# Mean nearest-neighbour distance and surface energy of films that contain silver

We ran PET-OMAD-S+D3(BJ) calculations in UPET 0.3.1 for 7 films that contain silver. The table shows the resulting mean nearest-neighbour distance and surface energy.

| crystal | crystal structure | film | mean nearest-neighbour distance (Å) | surface energy (J/m²) |
|---|---|---|---|---|
| AgCl(110) | rock salt | 9.6 Å | 2.6491 | 0.70 |
| YAgSe2(11-20) | P3m1 | 6.2 Å | 2.5935 | 0.90 |
| Na2In3AgS6(010) | C2/m | 5.7 Å | 2.5451 | 0.92 |
| AlAgSeS(010) | Cc | 12.2 Å | 2.3276 | 0.68 |
| AgGaS2(110) | I-42d | 6.0 Å | 2.2720 | 0.70 |
| Ag3PS4(100) | Pmn2_1 | 7.5 Å | 2.1891 | 0.64 |
| NaAgO(110) | I4/mmm | 13.2 Å | 2.1158 | 0.64 |

AgCl(110) has the largest mean nearest-neighbour distance here (2.6491 Å). NaAgO(110) has the smallest (2.1158 Å). On the whole, the mean nearest-neighbour distance is larger in crystals whose surface energy is higher. Na2In3AgS6(010) and AgCl(110) go against this tendency. Na2In3AgS6(010) has the higher surface energy (0.92 J/m² against 0.70 J/m²), but its mean nearest-neighbour distance is smaller (2.5451 Å against 2.6491 Å).